Memo on net spin moment per atom, volume per atom and degree of spin polarisation near the Fermi level of crystals that contain oxygen

This memo covers 6 crystals that contain oxygen. For each one the table gives the net spin moment per atom, volume per atom and degree of spin polarisation near the Fermi level, calculated with vdW-DF-C09 in SIESTA.

| crystal | structure | net moment per atom (μB) | volume per atom (Å³) | degree of spin polarisation (%) |
|---|---|---|---|---|
| NbMoO5 | Amm2 | 0.0 | 13.49 | 1.39 |
| VMoO5 | Amm2 | 0.1 | 12.30 | 56.35 |
| SrRuO3 | Imma | 0.3 | 12.04 | 18.47 |
| FePbCO2 | P4/mmm | 0.3 | 11.63 | 35.82 |
| MnFeBi2O6 | R-3 | 0.7 | 11.59 | 95.46 |
| VMnB2O6 | R-3 | 0.6 | 8.91 | 100.00 |

No crystal in the table exceeds NbMoO5 in volume per atom (13.49 Å³), and none falls below VMnB2O6 (8.91 Å³). Volume per atom and net spin moment per atom broadly move in opposite directions. Most crystals with a larger volume per atom have a smaller net spin moment per atom. Not every crystal fits. Compared with VMnB2O6, MnFeBi2O6 has a larger volume per atom (11.59 Å³ versus 8.91 Å³) but a larger net spin moment per atom (0.7 μB versus 0.6 μB). With values of 11.63 Å³ and 11.59 Å³, FePbCO2 and MnFeBi2O6 are almost equal in volume per atom, yet their net spin moment per atom differs clearly: 0.3 μB against 0.7 μB.

Whether all of these crystals can actually be made is not something these calculations show. Some of them exist only on paper.